Point defects in crystals that contain oxygen: gap between filled and empty levels and maximum atomic spin moment

For 8 point defects in crystals that contain oxygen, gap between filled and empty levels and maximum atomic spin moment were calculated with PBE using CP2K 2026.2. The results are tabulated below. Structural relaxation preceded these calculations and was done with LDA.

| crystal | crystal structure | defect | gap between filled and empty levels (eV) | max. spin moment of an atom (μB) |
|---|---|---|---|---|
| Zn2GeSnO6 | R3 | 12.5% Li | 0.000 | 0.052 |
| WO3 | ReO3 type | W vacancy, cell of 31 atoms | 0.000 | 0.854 |
| AlGa2InO6 | R3 | Al vacancy, cell of 39 atoms | 0.000 | 0.416 |
| NaLiNb2O6 | R3 | Na-on-Nb antisite (site 2 of 2), cell of 40 atoms | 0.000 | 0.781 |
| NbAlO4 | Cmmm | N-doped, cell of 24 atoms | 0.133 | 0.610 |
| ZrGeO4 | F222 | N-doped, +1.5% biaxial strain in the (110) plane, cell of 30 atoms | 0.322 | 0.697 |
| Rb3TaO8 | I-42m | F-doped, cell of 24 atoms | 0.632 | 0.316 |
| Cs2RbTaO8 | I-42m | As-doped, cell of 24 atoms | 0.910 | 0.843 |

The gap between filled and empty levels and the maximum atomic spin moment show no clear relation in this table.